For 18 bismuth-doped crystals, the change in volume per atom and gap between filled and empty levels were calculated with HSE06 using the unnamed plane-wave code. The results are collected in the following table.

```json
[
  {"crystal": "In4CuAg3Te8", "crystal structure": "P-4", "defect": "Bi-doped, cell of 32 atoms", "change in volume (%)": 0.27, "gap between filled and empty levels (eV)": 0.0},
  {"crystal": "Cu2HgSiTe4", "crystal structure": "I-42m", "defect": "Bi-doped, cell of 32 atoms", "change in volume (%)": 0.48, "gap between filled and empty levels (eV)": 0.0},
  {"crystal": "SiB3", "crystal structure": "Imma", "defect": "Bi-doped, cell of 64 atoms", "change in volume (%)": 2.21, "gap between filled and empty levels (eV)": 0.0},
  {"crystal": "Al2CuAgTe4", "crystal structure": "I-4", "defect": "Bi-doped, cell of 32 atoms", "change in volume (%)": 0.48, "gap between filled and empty levels (eV)": 0.0},
  {"crystal": "CdSiP2", "crystal structure": "I-42d", "defect": "Bi-doped, cell of 40 atoms", "change in volume (%)": 1.29, "gap between filled and empty levels (eV)": 0.1},
  {"crystal": "Zn2Sn2Sb3As", "crystal structure": "C2", "defect": "Bi-doped, cell of 32 atoms", "change in volume (%)": 0.43, "gap between filled and empty levels (eV)": 0.3},
  {"crystal": "AgInTe2", "crystal structure": "I-42d", "defect": "Bi-doped, cell of 32 atoms", "change in volume (%)": 0.41, "gap between filled and empty levels (eV)": 0.5},
  {"crystal": "ZnAg2SiTe4", "crystal structure": "I-4", "defect": "Bi-doped, cell of 40 atoms", "change in volume (%)": 2.36, "gap between filled and empty levels (eV)": 0.6},
  {"crystal": "MgTe", "crystal structure": "R3m", "defect": "Bi-doped, cell of 42 atoms", "change in volume (%)": 0.63, "gap between filled and empty levels (eV)": 0.9},
  {"crystal": "Ag3AsS4", "crystal structure": "Pmn2_1", "defect": "Bi-doped, cell of 32 atoms", "change in volume (%)": 2.51, "gap between filled and empty levels (eV)": 1.0},
  {"crystal": "ZrO2", "crystal structure": "P2_1/c", "defect": "Bi-doped, cell of 48 atoms", "change in volume (%)": 1.23, "gap between filled and empty levels (eV)": 1.0},
  {"crystal": "PbTiO3", "crystal structure": "P2_1/m", "defect": "Bi-doped, cell of 30 atoms", "change in volume (%)": 1.11, "gap between filled and empty levels (eV)": 1.3},
  {"crystal": "CaAl2O4", "crystal structure": "P2_1/m", "defect": "Bi-doped, cell of 28 atoms", "change in volume (%)": 3.33, "gap between filled and empty levels (eV)": 1.9},
  {"crystal": "Y2Si2O7", "crystal structure": "P2_1/m", "defect": "Bi-doped, cell of 44 atoms", "change in volume (%)": 2.06, "gap between filled and empty levels (eV)": 1.9},
  {"crystal": "In2O3", "crystal structure": "R-3c", "defect": "Bi-doped, cell of 40 atoms", "change in volume (%)": 1.68, "gap between filled and empty levels (eV)": 2.0},
  {"crystal": "MgO2", "crystal structure": "Pa-3", "defect": "Bi-doped, cell of 48 atoms", "change in volume (%)": 3.98, "gap between filled and empty levels (eV)": 2.8},
  {"crystal": "SrSc2O4", "crystal structure": "Cmcm", "defect": "Bi-doped, cell of 42 atoms", "change in volume (%)": 2.62, "gap between filled and empty levels (eV)": 3.4},
  {"crystal": "Al2O3", "crystal structure": "R-3c", "defect": "Bi-doped, cell of 70 atoms", "change in volume (%)": 3.11, "gap between filled and empty levels (eV)": 5.6}
]
```

The crystals Bi-doped MgO2 and Bi-doped In4CuAg3Te8 mark the two ends of the range in change in volume per atom, with 3.98 % and 0.27 %, respectively. The data suggest that change in volume per atom and gap between filled and empty levels are linked, in the sense that a larger gap between filled and empty levels is mostly found together with a larger change in volume per atom. The trend does not hold for all pairs. The change in volume per atom of Bi-doped SiB3 is larger than that of Bi-doped MgTe (2.21 % against 0.63 %), but its gap between filled and empty levels is smaller (0.0 eV against 0.9 eV). Taken as a group, the 3 crystals that contain copper have a mean change in volume per atom of 0.41 %, against 1.93 % for the rest of the table.